This data set contains 13 point defects in crystals that contain selenium. For each, VASP with PBEsol provides the calculated gap between filled and empty levels and defect formation energy.

| crystal | crystal structure | defect | gap between filled and empty levels (eV) | defect formation energy (eV) |
|---|---|---|---|---|
| BeSe | zinc blende | Se vacancy, cell of 53 atoms | 2.0 | 4.842 |
| Zn3SeS2 | P3m1 | Se vacancy (site 1 of 2), cell of 35 atoms | 1.4 | 3.196 |
| Ge2SeS | – | S-on-Se antisite, sheet, cell of 36 atoms | 1.1 | −0.152 |
| Cd2TeSe | P3m1 | Se-on-Te antisite, cell of 36 atoms | 0.2 | −0.411 |
| SnPbSeS | R3m | S-on-Se antisite, cell of 28 atoms | 0.1 | 0.002 |
| Sn2Pb5Se3S4 | Imm2 | H interstitial, cell of 29 atoms | 0.0 | 1.425 |
| InCuSeS | Pmm2 | Cu vacancy, cell of 31 atoms | 0.0 | 0.582 |
| NaCuSe | P4/nmm | Xe interstitial, cell of 25 atoms | 0.0 | 4.961 |
| ZnHgTeSe | P3m1 | Hg interstitial, cell of 37 atoms | 0.0 | 1.411 |
| PbSe | rock salt | Pb vacancy, cell of 31 atoms | 0.0 | 2.389 |
| MnSe | Immm | N interstitial, +2% biaxial strain in the (11-20) plane, cell of 37 atoms | 0.0 | 1.186 |
| GeSe | R3m | Se-on-Ge antisite, cell of 32 atoms | 0.0 | 0.813 |
| Cd8SeS7 | Cmmm | S vacancy (site 2 of 3), cell of 31 atoms | 0.0 | 2.048 |

At 4.961 eV, the defect formation energy of the Xe interstitial in NaCuSe is the highest in the table. The Se-on-Te antisite in Cd2TeSe sits at the other end with −0.411 eV. The defect formation energy and the gap between filled and empty levels show no clear relation in this table.